The 6 point defects in crystals that contain molybdenum in the following table are characterised by their density of states near the Fermi level and change in volume per atom, each value being the result of a calculation with PBEsol in VASP.

```
crystal    crystal structure                      defect  DOS within 0.4 eV of the Fermi level (states/eV per atom)  change in volume (%)
WMoN2                   Pmm2  Cr-doped, cell of 32 atoms                                                      0.518                -0.831
Al5Mo                 P6_322  Si-doped, cell of 36 atoms                                                      0.216                -0.491
TiNb2MoN4              P-3m1                     6.25% C                                                      0.392                 0.415
WMoSi4                  Cmme                    12.5% Ge                                                      0.136                 1.455
HfMoSi                  Pnma                      25% Al                                                      0.361                 1.701
TiTa3Mo4                Cmm2                      25% Hf                                                      1.055                 4.171
```

Among these crystals the density of states near the Fermi level is highest for TiTa3Mo4 with 25% Hf, at 1.055 states/eV per atom, and lowest for WMoSi4 with 12.5% Ge, at 0.136 states/eV per atom. If one sets the change in volume per atom against the density of states near the Fermi level, no consistent pattern emerges for these crystals.